# Data on point defects in crystals that contain copper: maximum shift of a host atom and density of states near the Fermi level

The maximum shift of a host atom and density of states near the Fermi level of the 15 point defects in crystals that contain copper in the following table are calculated values, obtained with PBE as implemented in the unnamed plane-wave code.

| crystal | crystal structure | defect | max. shift of a host atom (Å) | DOS within 0.4 eV of the Fermi level (states/eV per atom) |
|---|---|---|---|---|
| La2CuO4 | Cmce | O vacancy (5-fold site), cell of 27 atoms | 1.17 | 0.11 |
| GaCuS2 | Pmn2_1 | Cu vacancy, cell of 31 atoms | 0.11 | 0.13 |
| Sr2CuO3 | Immm | Sr interstitial, cell of 31 atoms | 1.16 | 0.18 |
| Al2CuIr | Cmme | Cu-on-Ir antisite, cell of 32 atoms | 0.08 | 0.20 |
| Al3Cu2 | P-3m1 | Cu interstitial, cell of 46 atoms | 0.09 | 0.27 |
| CuAu6 | R-3m | Au interstitial, cell of 29 atoms | 1.93 | 0.29 |
| Cu5AuSn2 | Amm2 | Au vacancy, cell of 31 atoms | 0.26 | 0.30 |
| CaLaCu4Ge4 | C2/m | Cu interstitial, cell of 31 atoms | 0.42 | 0.31 |
| SrCaCu10 | P6/mmm | H interstitial, cell of 37 atoms | 0.07 | 0.39 |
| LuCu5 | F-43m | Lu vacancy, cell of 23 atoms | 0.04 | 0.46 |
| Al4NiCu2 | R3m | Ni-on-Al antisite (site 3 of 4), cell of 28 atoms | 0.10 | 0.47 |
| FeCuIr4Se8 | F-43m | Se vacancy (next to 1 Fe and 3 Ir), cell of 27 atoms | 0.21 | 0.50 |
| MnCuAs | Pnma | As-on-Cu antisite, cell of 24 atoms | 0.78 | 0.64 |
| Y3ScCu4 | Im-3m | Y vacancy, cell of 31 atoms | 0.21 | 0.79 |
| LiZrNbCu | Pmm2 | Zr-on-Li antisite (next to 2 Cu, 2 Li, 6 Nb and 1 Zr), cell of 32 atoms | 0.27 | 0.87 |

The maximum shift of a host atom and the density of states near the Fermi level show no clear relation to each other in this table. The density of states near the Fermi level ranges from 0.11 states/eV per atom for the O vacancy in La2CuO4 up to 0.87 states/eV per atom for the Zr-on-Li antisite in LiZrNbCu.